Crystals of space group C2: volume per atom and density

For 10 crystals of space group C2, the volume per atom and density were calculated with LDA in the unnamed code. The values are given below. Values of mean atomic mass follow directly from the chemical formula.

```
crystal     volume per atom (Å³)  density (g/cm³)  mean atomic mass (u)
ZrHf2GeO8                   10.5            8.548                    54
Li2TaNbO6                   11.4            5.592                    38
LaScNb2O8                   11.8            5.820                    41
LaScTaNbO8                  11.8            6.843                    49
LaScTa2O8                   11.9            7.856                    56
LaYNb2O8                    12.5            6.019                    45
Ba2SrCo3O6                  14.7            5.996                    53
BaSr2Sn3O6                  16.8            6.314                    64
In4SeS5                     21.9            5.286                    70
Te2Se                       28.2            6.566                   111
```

Of all entries, the volume per atom is largest for Te2Se, at 28.2 Å³, and smallest for ZrHf2GeO8, at 10.5 Å³. A larger volume per atom tends to go with a higher mean atomic mass, though not in every case. An exception is LaYNb2O8: its volume per atom is larger than that of ZrHf2GeO8 (12.5 Å³ against 10.5 Å³), yet its mean atomic mass is lower (45 u against 54 u). Split by whether they contain niobium, the crystals give mean volumes per atom of 11.9 Å³ (4 crystals) and 17.3 Å³ (the rest).